## Computed volume per atom, formation energy and density of crystals that contain arsenic

For 10 crystals that contain arsenic we computed the volume per atom, formation energy and density at the PBE+D3(BJ) level in GPAW. The results are given in the following table. The mean atomic mass is not a calculated result. It follows directly from the formula.

| crystal | structure | volume per atom (Å³) | formation energy (eV/atom) | mean atomic mass (u) | density (g/cm³) |
|---|---|---|---|---|---|
| B2SbAs3 | P-3m1 | 17.4 | 0.2323 | 61.4 | 5.8 |
| As2S3 | C2/m | 20.4 | -0.2134 | 49.2 | 4.0 |
| TaAsBr | P-6m2 | 20.5 | -0.3004 | 111.9 | 9.1 |
| AsSe | P-3m1 | 22.0 | -0.1048 | 76.9 | 5.8 |
| GaAs | zinc blende | 23.2 | -0.3053 | 72.3 | 5.2 |
| Al3SbAs2 | I-4m2 | 24.8 | -0.2775 | 58.8 | 3.9 |
| HfAsI | P3m1 | 27.4 | -0.8265 | 126.8 | 7.7 |
| SnAsBr | P3m1 | 27.8 | -0.2829 | 91.2 | 5.4 |
| Bi4AsSe4Br | C2/m | 28.4 | -0.3161 | 130.7 | 7.6 |
| GaIn2SbAs2 | P3m1 | 28.6 | -0.1642 | 95.2 | 5.5 |

Broadly speaking, the crystals whose density is higher are also the ones whose mean atomic mass is higher. The trend does not hold for B2SbAs3 and SnAsBr. The density is 5.8 g/cm³ for B2SbAs3 and 5.4 g/cm³ for SnAsBr, while the mean atomic mass is 61.4 u for B2SbAs3, which is lower than the 91.2 u of SnAsBr. A volume per atom of 27.8 Å³, against 17.4 Å³ for B2SbAs3, is what makes SnAsBr the less dense crystal, despite its heavier atoms. The same happens with TaAsBr and Bi4AsSe4Br. The density of TaAsBr, at 9.1 g/cm³, is higher than the 7.6 g/cm³ of Bi4AsSe4Br, but the mean atomic mass of TaAsBr is lower, at 111.9 u against 130.7 u. Bi4AsSe4Br has the heavier atoms but still the lower density, since they are spread over 28.4 Å³ per atom, compared with 20.5 Å³ in TaAsBr. Looking at the density, TaAsBr comes out on top with 9.1 g/cm³, and Al3SbAs2 comes last with 3.9 g/cm³. On average, the density is 7.4 g/cm³ for the 3 crystals that contain bromine and 5.4 g/cm³ for all others.